The data cover 11 films with (001) faces. Their mean nearest-neighbour distance and surface energy were computed in UPET at the PET-OMat-S+D3(BJ) level.

| crystal | crystal structure | film | mean nearest-neighbour distance (Å) | surface energy (J/m²) |
|---|---|---|---|---|
| MgTa2O6(001) | P4_2/mnm | 9.2 Å | 1.8970 | 2.207 |
| Sc2AlN3(001) | Immm | 13.9 Å | 2.0920 | 3.127 |
| CaSnO3(001) | Pnma | 8.4 Å | 2.1081 | 1.457 |
| FeSi(001) | P2_13 | 6.6 Å | 2.2932 | 3.003 |
| NiRuSi2(001) | P2_1 | 4.6 Å | 2.3620 | 2.533 |
| TaAgS3(001) | Pnma | 12.3 Å | 2.3716 | 0.318 |
| W2MoSi6(001) | C222 | 13.2 Å | 2.4950 | 2.440 |
| Al2Ru(001) | Fddd | 11.0 Å | 2.5414 | 2.191 |
| NaSi2(001) | P4_132 | 4.8 Å | 2.5734 | 0.750 |
| InAs(001) | Pa-3 | 3.7 Å | 2.6250 | 0.468 |
| RbCl(001) | rock salt | 6.5 Å | 3.2725 | 0.190 |

Sc2AlN3(001) has the highest surface energy, with 3.127 J/m². RbCl(001) has the lowest, with 0.190 J/m². In most cases, the crystal with the higher surface energy has the smaller mean nearest-neighbour distance. Some pairs break this pattern. FeSi(001) and MgTa2O6(001) form an exception. The surface energy of FeSi(001) is 3.003 J/m², against 2.207 J/m² for MgTa2O6(001). The mean nearest-neighbour distance of FeSi(001) is 2.2932 Å, which is larger than the 1.8970 Å of MgTa2O6(001). MgTa2O6(001) and Al2Ru(001) agree closely in surface energy, with 2.207 J/m² and 2.191 J/m². They differ clearly in mean nearest-neighbour distance, with 1.8970 Å and 2.5414 Å.